Results for point defects in crystals that contain selenium: defect formation energy, gap between filled and empty levels and outward shift of the neighbours

This table holds the defect formation energy, gap between filled and empty levels and outward shift of the neighbours of 6 point defects in crystals that contain selenium. All values were computed in VASP 6.6.1 at the PBE+D3(BJ) level.

| crystal | crystal structure | defect | defect formation energy (eV) | gap between filled and empty levels (eV) | mean outward shift of neighbours (Å) |
|---|---|---|---|---|---|
| Sb2TeSe2 | R3m | Sb-on-Te antisite, +2% biaxial strain in the (0001) plane, cell of 35 atoms | 0.69 | 0.000 | −0.13 |
| WMoTeSe3 | P3m1 | W vacancy (next to 6 Se), cell of 35 atoms | 4.81 | 0.000 | 0.01 |
| WMo3Se4S4 | P3m1 | Se-on-Mo antisite (next to 6 S), cell of 36 atoms | 5.55 | 0.000 | 0.12 |
| In4TeSe2S | P3m1 | S-on-Te antisite, cell of 32 atoms | −0.79 | 0.292 | −0.08 |
| W3Se2S4 | P3m1 | Se-on-S antisite (site 4 of 4), cell of 36 atoms | 0.58 | 0.736 | 0.03 |
| W4Se3S5 | Cm | S-on-Se antisite (site 3 of 3), cell of 24 atoms | −0.58 | 0.878 | −0.02 |

Taking only the 3 crystals that contain tellurium, the mean gap between filled and empty levels comes to 0.097 eV, against 0.538 eV for the remaining ones. As a tendency, the crystals with the higher defect formation energies are those with the smaller gaps between filled and empty levels, with some exceptions. This does not hold for the Se-on-S antisite in W3Se2S4 against the S-on-Te antisite in In4TeSe2S. With 0.58 eV its defect formation energy is higher than the −0.79 eV of the S-on-Te antisite in In4TeSe2S, but its gap between filled and empty levels is larger: 0.736 eV compared with 0.292 eV. The energies listed are for neutral defects, where atoms are exchanged with the pure elements.